Volume per atom and formation energy computed for crystals of space group I4_1/amd

What follows are calculated volume per atom and formation energy for 7 crystals of space group I4_1/amd. I did the calculations in VASP 6.6.1 at the revTPSS level.

| crystal | volume per atom (Å³) | formation energy (eV/atom) |
|---|---|---|
| CrB | 8.15 | −0.572 |
| WB | 10.21 | −0.461 |
| MoB | 10.25 | −0.589 |
| HfGeO4 | 11.62 | −2.636 |
| ThSiO4 | 13.57 | −3.386 |
| ThGeO4 | 14.47 | −2.816 |
| TiS2 | 19.41 | −1.178 |

I see a general trend: a higher formation energy usually comes with a smaller volume per atom. An exception I noticed is TiS2: its formation energy of −1.178 eV/atom is above the −3.386 eV/atom of ThSiO4, but its volume per atom, 19.41 Å³, is larger than the 13.57 Å³ I get for ThSiO4. I don't see a consistent direction for the volume per atom down the group: CrB 8.15 Å³, MoB 10.25 Å³, WB 10.21 Å³. I averaged the volume per atom separately: 9.54 Å³ for the 3 crystals that contain boron, and 14.77 Å³ for the rest. The volume per atom ranges from 8.15 Å³ for CrB up to 19.41 Å³ for TiS2.